Consider the 13 point defects in crystals that contain gallium in the table below, whose outward shift of the neighbours, defect formation energy and maximum shift of a host atom have been obtained from PET-OMAD-S calculations run in UPET.

| crystal | crystal structure | defect | mean outward shift of neighbours (Å) | defect formation energy (eV) | max. shift of a host atom (Å) |
|---|---|---|---|---|---|
| Al5GaAs6 | Pmm2 | Ga-on-Al antisite (site 3 of 3), cell of 24 atoms | −0.001 | 0.25 | 0.00 |
| AlGaSbP | R3m | Ga-on-Al antisite, cell of 28 atoms | −0.012 | 0.03 | 0.03 |
| La2Al2GaAs | Imm2 | As-on-Ga antisite, cell of 30 atoms | 0.037 | −0.53 | 0.04 |
| ZrZn2Ga | P4/mmm | Zn-on-Zr antisite, cell of 32 atoms | −0.045 | 2.77 | 0.07 |
| HfTiGa4 | I-4m2 | Hf-on-Ga antisite (next to 6 Ga, 2 Hf and 4 Ti), cell of 24 atoms | 0.026 | 0.96 | 0.08 |
| GaCuSe2 | I-42d | Ga-on-Cu antisite, cell of 32 atoms | 0.101 | 1.20 | 0.12 |
| Ta4GaSe8 | F-43m | Ga-on-Se antisite (3-fold site), cell of 26 atoms | −0.115 | 2.63 | 0.18 |
| GaSb | wurtzite | Ga-on-Sb antisite, cell of 36 atoms | −0.186 | 1.43 | 0.20 |
| Al4GaSb5 | Imm2 | Sb-on-Al antisite (site 2 of 2), cell of 50 atoms | 0.196 | 1.08 | 0.20 |
| Ga2SbP | P-4m2 | Ga-on-Sb antisite, +1% biaxial strain in the (001) plane, cell of 32 atoms | −0.145 | 1.18 | 0.22 |
| MgAlGaSe4 | I-4 | Se-on-Mg antisite, cell of 35 atoms | 0.120 | 3.71 | 0.30 |
| AlGa3As2N2 | Cmm2 | N vacancy, cell of 31 atoms | −0.016 | 1.75 | 0.41 |
| Al2Ga4P5N | C2 | Ga vacancy (next to 4 P), cell of 35 atoms | −0.289 | 3.98 | 0.64 |

If we order the crystals by maximum shift of a host atom, the defect formation energy mostly increases along the list, so a larger maximum shift of a host atom tends to come with a higher defect formation energy. The Ga-on-Sb antisite in Ga2SbP and the Zn-on-Zr antisite in ZrZn2Ga go against this tendency. The Ga-on-Sb antisite in Ga2SbP has the larger maximum shift of a host atom (0.22 Å against 0.07 Å), yet its defect formation energy is lower: 1.18 eV against 2.77 eV. The maximum shift of a host atom is largest for the Ga vacancy in Al2Ga4P5N, at 0.64 Å, and smallest for the Ga-on-Al antisite in Al5GaAs6, at 0.00 Å.

Each defect is neutral, and its energy is calculated for atoms exchanged with the pure elements.